## Crystals with the hcp structure: calculated density and volume per atom

The table gives the density and volume per atom of 8 crystals with the hcp structure, all of which I computed at the revPBE level using VASP.

| crystal | density (g/cm³) | volume per atom (Å³) |
|---|---|---|
| Sc | 2.94 | 25.4 |
| Zr | 6.37 | 23.8 |
| Ge | 6.11 | 19.7 |
| As | 6.37 | 19.5 |
| Pt | 20.32 | 15.9 |
| Ni | 8.76 | 11.1 |
| Mn | 8.30 | 11.0 |
| C | 2.84 | 7.0 |

I find no clear relation between the density and the volume per atom in this set. Throughout, density is taken as the mean atomic mass (in u) divided by the volume per atom (in Å³), times 1.6605, which gives g/cm³. At the upper end of the volume per atom values lies Sc with 25.4 Å³. At the lower end lies C with 7.0 Å³.